Crystals of space group R-3c that contain oxygen: density and lattice parameter a

Here are 10 crystals of space group R-3c that contain oxygen, each with its density and lattice parameter a. The numbers come from calculations with PBEsol, run in GPAW.

```
crystal	density (g/cm³)	a (Å)
TeO3	6.326	4.94
LaNiO3	7.437	5.42
SrNbO3	5.898	5.68
Bi2O3	9.762	6.32
AlBO3	3.564	4.48
ZnGeO3	5.614	5.18
Rh2O3	7.956	5.14
Zr3O	6.923	5.59
SO3	4.268	4.36
SeO3	5.428	4.68
```

The lattice parameter a and the density mostly move together. A larger lattice parameter a usually comes with a higher density. SrNbO3 and Rh2O3 go against this tendency. SrNbO3 has the larger lattice parameter a, 5.68 Å against 5.14 Å. Yet its density is lower, 5.898 g/cm³ against 7.956 g/cm³. The series SO3 4.36 Å, SeO3 4.68 Å, TeO3 4.94 Å swaps one element for the next one down its group. Each swap raises the lattice parameter a. The lattice parameter a is largest for Bi2O3 (6.32 Å) and smallest for SO3 (4.36 Å).